## Maximum zone-centre phonon frequency without LO shift, effective electron mass and minimum optical phonon frequency computed for crystals that contain cadmium

The following table gives calculated values of maximum zone-centre phonon frequency without LO shift, effective electron mass and minimum optical phonon frequency for 6 crystals that contain cadmium. All calculations used PBE+D3 and were run in CP2K.

<table>
<tr><th>crystal</th><th>structure</th><th>max. phonon at Γ, no LO shift (cm⁻¹)</th><th>electron mass (mₑ)</th><th>min. optical phonon at Γ (cm⁻¹)</th></tr>
<tr><td>CdS</td><td>wurtzite</td><td>291</td><td>0.1</td><td>38.0</td></tr>
<tr><td>CdHgBr4</td><td>P-4m2</td><td>195</td><td>0.3</td><td>10.8</td></tr>
<tr><td>Cd3Bi2S2Cl8</td><td>C2/m</td><td>341</td><td>0.8</td><td>-26.0</td></tr>
<tr><td>K4CdAs2</td><td>R-3m</td><td>251</td><td>0.2</td><td>32.0</td></tr>
<tr><td>CdHgI4</td><td>P-4m2</td><td>164</td><td>0.3</td><td>16.5</td></tr>
<tr><td>Cd2SeS</td><td>R3m</td><td>259</td><td>0.1</td><td>33.2</td></tr>
</table>

A higher minimum optical phonon frequency mostly goes with a smaller effective electron mass in this table.

In the table, a negative phonon frequency denotes an imaginary frequency. Its presence shows that the structure is not stable in this form.